## Calculated distance to the site's neighbours and substitution energy for point defects in crystals that contain indium

Using the unnamed code with PBEsol, the distance to the site's neighbours and substitution energy of 9 point defects in crystals that contain indium were calculated, and they are listed in the following table.

| crystal | crystal structure | defect | mean distance to neighbours (Å) | substitution energy (eV) |
|---|---|---|---|---|
| Zr2InC | P6_3/mmc | Ge-doped, cell of 32 atoms | 3.20 | -0.3 |
| In2Ag9Sn | P2/m | Mg-doped, cell of 24 atoms | 2.95 | -0.4 |
| In3Sb2P | P3m1 | Sn-doped, cell of 24 atoms | 2.83 | 0.5 |
| In2S3 | R-3c | Bi-doped, cell of 40 atoms | 2.76 | 0.8 |
| In2Cu2SeS3 | C2 | Br-doped, cell of 32 atoms | 2.75 | 1.0 |
| Al5In3P8 | Cm | Se-doped, cell of 32 atoms | 2.58 | 0.5 |
| InAg2BSe4 | I-4 | Ga-doped, cell of 32 atoms | 2.45 | -0.2 |
| In2AsN | P3m1 | C-doped, cell of 36 atoms | 2.23 | 1.5 |
| InGaZnO4 | R3m | Ir-doped, cell of 28 atoms | 2.03 | 6.1 |

As a tendency, the distance to the site's neighbours decreases as the substitution energy increases, so crystals with a higher substitution energy mostly show a smaller distance to the site's neighbours. The tendency does not hold for Bi-doped In2S3 and Ga-doped InAg2BSe4. Although the substitution energy of Bi-doped In2S3 is higher (0.8 eV against -0.2 eV), its distance to the site's neighbours is larger (2.76 Å against 2.45 Å). Among these crystals, the distance to the site's neighbours is largest for Ge-doped Zr2InC (3.20 Å) and smallest for Ir-doped InGaZnO4 (2.03 Å). All defects are neutral. Their energies refer to atoms exchanged with the pure elements.